The following table reports the degree of spin polarisation near the Fermi level and density of 19 crystals of four elements. All values were computed at the PBEsol level with the unnamed plane-wave code.

| crystal | degree of spin polarisation (%) | density (g/cm³) |
|---|---|---|
| PrBi2IO4 (P4/mmm) | 97.01 | 8.4 |
| FeCu3Se2S2 (Cmm2) | 95.71 | 5.1 |
| Mn2GaCo4Si (R-3m) | 94.99 | 8.4 |
| Ba2FeBiO6 (Fm-3m) | 88.81 | 7.5 |
| NdFeAsO (P4/nmm) | 82.36 | 7.8 |
| MgCd2NiO4 (P3m1) | 82.05 | 5.7 |
| CoNi2Cu4Pt (P4/mmm) | 64.30 | 11.3 |
| Fe3CoNiPd (Amm2) | 53.03 | 9.3 |
| AlFe6BiN2 (Fm-3m) | 46.80 | 8.8 |
| Ba2NbFeO6 (P4/mmm) | 41.26 | 6.6 |
| ZrTiCoSi2 (I-4m2) | 31.86 | 5.6 |
| AlCoNiIr (Pmmm) | 25.94 | 11.7 |
| Ba2VMnO6 (P4/mmm) | 19.93 | 6.7 |
| ZrTi2Cr2N5 (R3m) | 12.07 | 6.3 |
| Mn2GaAgTe4 (I-42m) | 11.65 | 5.6 |
| Mn3Cu2PtSb3 (P3m1) | 11.18 | 8.5 |
| Mn2CoRhGe2 (P-6m2) | 10.98 | 9.1 |
| TiVMn2B2 (Fmm2) | 9.45 | 6.6 |
| MnCoB2P2 (Pm) | 1.97 | 5.4 |

A comparison of the density with the degree of spin polarisation near the Fermi level reveals no clear trend for the crystals listed. For the 7 crystals that contain manganese, the mean degree of spin polarisation near the Fermi level amounts to 22.88 %. The remaining crystals average 60.10 %.